We calculated the outward shift of the neighbours and defect formation energy of 10 point defects in crystals that contain sulfur with r2SCAN+D3(BJ), using VASP, and list them in the following table.

```
crystal,crystal structure,defect,mean outward shift of neighbours (Å),defect formation energy (eV)
ZrHf2Se3S3,P3m1,"Hf vacancy (site 2 of 2), cell of 35 atoms",0.230,7.059
Ga2SeS,R3m,"Se-on-Ga antisite (next to 1 Ga and 3 Se), cell of 28 atoms",0.187,3.269
PtSeS,P3m1,"Pt vacancy (next to 6 S), cell of 35 atoms",0.123,4.568
Mo2Se3S,P3m1,"Se-on-Mo antisite (next to 6 Se), cell of 24 atoms",0.093,5.706
Sb4Se3S3,P2_1/m,"Sb vacancy (next to 3 S and 3 Se), cell of 39 atoms",0.059,2.837
Bi4Te3S3,R3m,"Te-on-Bi antisite (site 3 of 4), cell of 30 atoms",0.005,1.870
Mo4Te3SeS4,Pm,"Se-on-Te antisite (site 3 of 3), cell of 24 atoms",-0.043,-0.685
TiSnTe2S2,P3m1,"Te vacancy (next to 3 Sn), cell of 23 atoms",-0.065,0.582
Zn3In2S6,P3m1,"Zn vacancy (site 3 of 3), cell of 32 atoms",-0.076,2.650
Bi2Sb2Te3S3,R3m,"S vacancy (site 1 of 3), cell of 29 atoms",-0.098,2.070
```

Across the table, a larger outward shift of the neighbours and a higher defect formation energy generally occur together. The Se-on-Te antisite in Mo4Te3SeS4 runs against this trend: its outward shift of the neighbours is larger than that of the S vacancy in Bi2Sb2Te3S3 (-0.043 Å against -0.098 Å), yet its defect formation energy is lower (-0.685 eV against 2.070 eV). The energies listed are for neutral defects. Atoms removed or added are exchanged with the pure elements.